Here are 18 crystals of space group P31m with their lattice parameter a and Young's modulus. None of these numbers were measured. They come from SevenNet-0 calculations run in SevenNet.

```
crystal         a (Å)  Young's modulus (GPa)
MgZn3Cd2O6     5.9024                  87.83
Hf2TiSi3C6     5.7209                 179.03
Al3In3SbAs3P2  7.2788                  60.06
HfWN           5.3156                 194.61
Hg6Te3SeS2     7.8105                  16.96
Al3GaIn2P6     6.9193                  84.50
In6Sb2AsP3     7.5772                  37.83
PtPb2          6.7108                  21.85
Al3In3Sb2As3P  7.4493                  51.75
W5MoSi3C3      5.0863                 203.05
Mg3Zn2CdSe3S3  7.0991                  50.70
Al3GaIn2P5N    6.6785                  80.73
Ga6AsN5        5.8719                 119.69
Si5GeSn3C9     5.7131                 244.92
Sc6Al3Ga2BN12  5.6666                 148.43
Al3Ga2BAs6     6.8239                  78.30
Al5GaAs3P3     6.8757                  88.19
Cd6Te3SeS2     7.7504                  26.88
```

The Young's modulus ranges from 16.96 GPa for Hg6Te3SeS2 up to 244.92 GPa for Si5GeSn3C9. In most cases, the crystal with the higher Young's modulus has the smaller lattice parameter a.

Al3In3SbAs3P2 and PtPb2 go against the trend. The Young's modulus is 60.06 GPa for Al3In3SbAs3P2 and 21.85 GPa for PtPb2. But the lattice parameter a is 7.2788 Å for Al3In3SbAs3P2 and 6.7108 Å for PtPb2, so it is larger for Al3In3SbAs3P2. On average, the Young's modulus is 209.00 GPa for the 3 crystals that contain silicon, and 76.55 GPa for the others.